Crystals that contain oxygen: volume per atom, density and band gap

For 8 crystals that contain oxygen, volume per atom, density and band gap were computed. The method was WC, and the program was GPAW 26.7.0. The table shows the results.

```
crystal	volume per atom (Å³)	density (g/cm³)	band gap (eV)
CeO2 (fluorite)	13.2	7.22	1.9
K2TaNbO6 (Imm2)	12.7	5.84	2.0
ZrO2 (fluorite)	10.8	6.33	3.3
ZrTiO4 (Pmma)	12.7	4.42	2.1
MgZnAl2Ga2O8 (Imm2)	10.1	4.84	3.4
LaYGa2O6 (R32)	11.5	6.67	3.6
Y2Hf2O7 (Fd-3m)	12.8	7.62	3.0
Zr3HfO8 (P-4m2)	11.0	7.30	4.1
```

CeO2 has the largest volume per atom in the table, 13.2 Å³. The smallest volume per atom belongs to MgZnAl2Ga2O8, with 10.1 Å³. Where the band gap is larger, the volume per atom is mostly smaller. LaYGa2O6 and ZrO2 break the trend. The band gap is larger for LaYGa2O6 (3.6 eV) than for ZrO2 (3.3 eV). The volume per atom is larger for LaYGa2O6 (11.5 Å³) than for ZrO2 (10.8 Å³). Zr3HfO8 and MgZnAl2Ga2O8 likewise do not follow the tendency. For Zr3HfO8, the band gap is 4.1 eV. For MgZnAl2Ga2O8, it is 3.4 eV. The volume per atom is 11.0 Å³ for Zr3HfO8 and 10.1 Å³ for MgZnAl2Ga2O8. So Zr3HfO8 has the larger band gap, but its volume per atom is larger. Some of these crystals exist only on paper. Calculations of this kind cannot tell which ones can be made.